For 9 crystals that contain selenium, mean nearest-neighbour distance and band gap were computed using r2SCAN in VASP, and the results are collected below. Mean atomic mass follows from the chemical formula alone and is given for comparison.

| crystal | structure | mean nearest-neighbour distance (Å) | mean atomic mass (u) | band gap (eV) |
|---|---|---|---|---|
| CdPb3Te2Se2 | R-3m | 3.0730 | 143 | 0.78 |
| Cd2PbSe3 | P-3m1 | 2.8914 | 111 | 0.42 |
| Ge2Sb2Te4Se | Cm | 2.7608 | 109 | 0.29 |
| YAgSe2 | P2_12_12_1 | 2.7502 | 89 | 1.57 |
| NaSc2AgSe4 | P4/mmm | 2.7396 | 67 | 0.00 |
| In5AuSe8 | F-43m | 2.6436 | 100 | 0.00 |
| ZrHfSe4 | Cmmm | 2.6334 | 98 | 0.24 |
| Cu3SbSe4 | I-42m | 2.4263 | 79 | 0.00 |
| Co2NiSe4 | C2/m | 2.3771 | 70 | 0.00 |

The mean nearest-neighbour distance ranges from 2.3771 Å for Co2NiSe4 to 3.0730 Å for CdPb3Te2Se2. Broadly, where the mean nearest-neighbour distance is larger, the band gap is larger too. Cd2PbSe3 and YAgSe2 go against this: Cd2PbSe3 has the larger mean nearest-neighbour distance (2.8914 Å against 2.7502 Å), yet its band gap is smaller, 0.42 eV against 1.57 eV. With mean nearest-neighbour distances of 2.7608 Å and 2.7502 Å, Ge2Sb2Te4Se and YAgSe2 are close, but their band gaps of 0.29 eV and 1.57 eV are not.